For 9 point defects in crystals that contain phosphorus, we calculated the outward shift of the neighbours, maximum shift of a host atom and density of states near the Fermi level with LDA, running the unnamed code. Here is what came out.

| crystal | crystal structure | defect | mean outward shift of neighbours (Å) | max. shift of a host atom (Å) | DOS within 0.4 eV of the Fermi level (states/eV per atom) |
|---|---|---|---|---|---|
| Al2Ga4PN5 | P3m1 | N vacancy (site 3 of 5), cell of 35 atoms | -0.17 | 0.559 | 0.121 |
| Ga5AsP2N2 | R3m | P vacancy (site 2 of 2), cell of 39 atoms | -0.19 | 0.270 | 0.127 |
| Mg4P2Se | P4/mmm | P vacancy, cell of 27 atoms | 0.20 | 0.215 | 0.243 |
| MnRhP4 | P2/m | P-on-Mn antisite, cell of 24 atoms | 0.12 | 0.177 | 0.281 |
| MgZn2As2P4 | P-42m | As-on-Mg antisite, cell of 36 atoms | 0.01 | 0.197 | 0.294 |
| BaPtP | P2_13 | Ba vacancy, cell of 23 atoms | -0.02 | 0.167 | 0.384 |
| Nb4P3C | P3m1 | Nb vacancy (site 7 of 8), cell of 47 atoms | -0.23 | 0.272 | 0.418 |
| Co2P | I4/mmm | Co vacancy, +1.5% biaxial strain in the (001) plane, cell of 23 atoms | 0.03 | 0.059 | 0.623 |
| LiFeP | P4/nmm | Li vacancy, cell of 23 atoms | -0.01 | 0.047 | 0.660 |

At the top end of the maximum shift of a host atom column is the N vacancy in Al2Ga4PN5 (0.559 Å), and at the bottom end is the Li vacancy in LiFeP (0.047 Å). On the whole, the maximum shift of a host atom goes down as the density of states near the Fermi level goes up, although some crystals may not fit the trend. A case that breaks the pattern is the Nb vacancy in Nb4P3C next to the P-on-Mn antisite in MnRhP4. Its density of states near the Fermi level is higher, 0.418 states/eV per atom compared with 0.281 states/eV per atom, and still its maximum shift of a host atom is larger, 0.272 Å compared with 0.177 Å.